Here are the minimum optical phonon frequency, band gap and maximum zone-centre phonon frequency without LO shift of 12 crystals that contain sulfur, as obtained from optB88-vdW calculations with SIESTA 5.4.2.

\begin{tabular}{lrrr}
\hline
crystal & min. optical phonon at Γ (cm⁻¹) & band gap (eV) & max. phonon at Γ, no LO shift (cm⁻¹) \\
\hline
TaS2 (CdI2 type) & 204 & 0.0 & 364 \\
ScRhS (half-Heusler) & 183 & 0.0 & 243 \\
PtSnS4 (P2/m) & 99 & 0.6 & 323 \\
PtS (P4\_2/mmc) & 98 & 0.2 & 460 \\
Cu3SbS4 (I-42m) & 61 & 0.0 & 288 \\
ZrSeS (C2/m) & 60 & 0.6 & 306 \\
InAgS2 (I-42d) & 32 & 0.3 & 303 \\
TaMoS4 (P-6m2) & 27 & 0.0 & 434 \\
TaCrS4 (P-6m2) & 25 & 0.0 & 447 \\
CdHgSeS (R3m) & 19 & 0.0 & 255 \\
ZrTiS4 (P-3m1) & -60 & 0.2 & 359 \\
MoSnS4 (P2/m) & -69 & 0.0 & 336 \\
\hline
\end{tabular}

The band gap does not follow the minimum optical phonon frequency in any clear way across these crystals. A close match in minimum optical phonon frequency does not mean a close band gap. PtSnS4 and PtS have 99 cm⁻¹ and 98 cm⁻¹, but 0.6 eV and 0.2 eV.

The table lists imaginary phonon frequencies as negative numbers. If one appears, the structure in this form is not stable.